# The formation energy and density of states near the Fermi level of crystals that contain iron

For 6 crystals that contain iron we tabulate the formation energy and density of states near the Fermi level. These are computed results, obtained with PBEsol using GPAW 26.7.0.

```
crystal           formation energy (eV/atom)  DOS within 0.2 eV of the Fermi level (states/eV per atom)
Fe2BiAsO6 (R3)                        -1.157                                                      0.416
Fe2SiGe (P2_1)                        -0.379                                                      0.899
Fe2Ni5Pt (Pmmm)                       -0.110                                                      0.783
MnGa2Fe (P4/mmm)                      -0.106                                                      0.838
Fe2PI (R-3m)                          -0.082                                                      0.960
FeRu (Fd-3m)                           0.168                                                      1.252
```

As a general trend, a crystal with a higher formation energy tends to have a higher density of states near the Fermi level too. Compare Fe2Ni5Pt with Fe2SiGe. The formation energy is -0.110 eV/atom for Fe2Ni5Pt and -0.379 eV/atom for Fe2SiGe, so Fe2Ni5Pt has the higher formation energy, but its density of states near the Fermi level is lower: 0.783 states/eV per atom against 0.899 states/eV per atom. The highest density of states near the Fermi level in the table belongs to FeRu, at 1.252 states/eV per atom, and the lowest to Fe2BiAsO6, at 0.416 states/eV per atom.